This page collects calculated values of distance to the site's neighbours and density of states near the Fermi level for 8 point defects in crystals that contain aluminium. All calculations were carried out in Quantum ESPRESSO with LDA.

```
crystal	crystal structure	defect	mean distance to neighbours (Å)	DOS within 0.4 eV of the Fermi level (states/eV per atom)
NbAlRu2	P4/mmm	25% Ga	2.619	0.3
TiAlWC	P-3m1	25% Zn	2.871	0.4
Al3InC3	P-6m2	Tl-doped, cell of 28 atoms	2.117	0.3
Al	I4/mmm	6.25% Ir	2.750	0.4
AlRu	CsCl type	Au-doped, cell of 32 atoms	2.593	0.8
AlInSbN	R3m	25% Se	2.374	0.2
Ti4AlInC2	P-6m2	Si-doped, cell of 32 atoms	2.913	0.4
ZrHfAl	Ima2	12.5% W	3.146	0.9
```

In general, the density of states near the Fermi level rises with the distance to the site's neighbours, though not in every case. One departure concerns TiAlWC with 25% Zn and Au-doped AlRu. The distance to the site's neighbours is 2.871 Å for TiAlWC with 25% Zn and 2.593 Å for Au-doped AlRu, while the density of states near the Fermi level is 0.4 states/eV per atom and 0.8 states/eV per atom respectively, so the density of states near the Fermi level of TiAlWC with 25% Zn is lower despite the larger distance to the site's neighbours.